Elastic constant C12 and Young's modulus for crystals that contain sodium

Below are 16 crystals that contain sodium with their elastic constant C12 and Young's modulus. All values are calculated: SevenNet-0, run in SevenNet 0.13.0. Calculations of this kind do not show whether all of these crystals can be made. Some exist only on paper.

| crystal | C12 (GPa) | Young's modulus (GPa) |
|---|---|---|
| Na2GaBC2 (P-6m2) | 139 | 71.2 |
| BaNaTi2O6 (P4/mmm) | 110 | 191.3 |
| NaLaTi2O6 (Fm-3m) | 105 | 237.3 |
| Na2NbVO6 (Fm-3m) | 94 | 210.6 |
| NaNiCuS2 (P3m1) | 50 | 43.4 |
| NaSbSe2 (R-3m) | 27 | 44.1 |
| Na2Sn2O3 (R-3m) | 22 | 39.2 |
| NaBiTeSe (R3m) | 22 | 33.3 |
| NaLiI6O16 (P-4) | 21 | 17.7 |
| Na2V3Cl8 (R-3m) | 18 | 19.8 |
| Na3AuO (Pm-3m) | 18 | 49.5 |
| NaInS (P4/mmm) | 17 | 23.1 |
| Na2PtC2 (P-3m1) | 16 | 49.6 |
| Na6BiSb (P-6m2) | 16 | 16.3 |
| NaBiTe2 (R-3m) | 15 | 33.8 |
| NaBi (P4/mmm) | 14 | 20.8 |

- The Young's modulus and the elastic constant C12 tend to rise together in this table.
- One exception: Na2PtC2 has a higher Young's modulus than NaBiTeSe, 49.6 GPa against 33.3 GPa, but its elastic constant C12 is lower, 16 GPa against 22 GPa.
- I split the table: 6 crystals contain oxygen, with a mean Young's modulus of 124.3 GPa. The rest have a mean of 35.5 GPa.
- NaLaTi2O6 has the highest Young's modulus in the table, 237.3 GPa. Na6BiSb has the lowest, 16.3 GPa.